**Sheets that contain molybdenum: density of states near the Fermi level and work function**

Here we list 7 sheets that contain molybdenum together with their density of states near the Fermi level and work function. The values are results of PBEsol calculations that we run in VASP. We take the structures from an earlier relaxation with PBE.

| crystal | DOS within 0.2 eV of the Fermi level (states/eV per atom) | work function (eV) |
|---|---|---|
| ReMoSe4 | 0.5 | 4.374 |
| ReMoTe4 | 0.4 | 4.480 |
| ReMoS4 | 0.5 | 4.518 |
| MoTe2 | 0.2 | 4.559 |
| TaWMo2Se8 | 0.5 | 5.424 |
| TaNbMo2Se8 | 0.6 | 5.519 |
| VMoS4 | 0.4 | 5.942 |

In this table, work function and density of states near the Fermi level show no clear relation. For work function, the values run between 4.374 eV for ReMoSe4 and 5.942 eV for VMoS4.

Compare ReMoS4 and MoTe2: almost equal in work function (4.518 eV, 4.559 eV), they part clearly in density of states near the Fermi level (0.5 states/eV per atom, 0.2 states/eV per atom). A mean work function of 4.457 eV holds for the 3 crystals that contain rhenium, against 5.361 eV for the remaining ones.